Computed electron affinity, ionisation energy and band gap for films with (110) faces

Calculations with r2SCAN, carried out in VASP, provide the electron affinity, ionisation energy and band gap of the 11 films with (110) faces listed below. The crystal structures used here had previously been relaxed with PBEsol.

| crystal | crystal structure | film | electron affinity (eV) | ionisation energy (eV) | band gap (eV) |
|---|---|---|---|---|---|
| NaF(110) | rock salt | 16.4 Å | 0.8 | 6.61 | 5.82 |
| NaLiCl2(110) | P4/mmm | 10.7 Å | 0.8 | 7.08 | 6.23 |
| CsTlICl(110) | P4mm | 13.7 Å | 1.7 | 5.05 | 3.34 |
| NaPN2(110) | I-42d | 8.8 Å | 2.1 | 5.45 | 3.37 |
| CaTe(110) | – | 9 Å, Ca at the surface | 2.7 | 4.62 | 1.96 |
| YScN2(110) | P4/mmm | 9.4 Å | 2.8 | 3.23 | 0.44 |
| In2SbP(110) | – | 8 Å, Sb at the surface | 3.7 | 4.43 | 0.71 |
| AgGaS2(110) | I-42d | 16.0 Å | 4.2 | 6.12 | 1.91 |
| MgSiAs2(110) | I-42d | 10.5 Å | 4.3 | 5.42 | 1.14 |
| AgAsPI(110) | Pmm2 | 5.5 Å | 4.4 | 4.90 | 0.55 |
| SnO2(110) | I4_1/amd | 7.1 Å | 5.0 | 7.06 | 2.01 |

A tendency is apparent: where the band gap is larger, the electron affinity is usually smaller. The tendency is not followed by SnO2(110) and YScN2(110). Here SnO2(110) has the larger band gap, 2.01 eV compared with 0.44 eV, while its electron affinity of 5.0 eV is larger than the value of 2.8 eV for YScN2(110). Separating the 3 crystals that contain sodium from the rest gives mean electron affinities of 1.2 eV and 3.6 eV, respectively.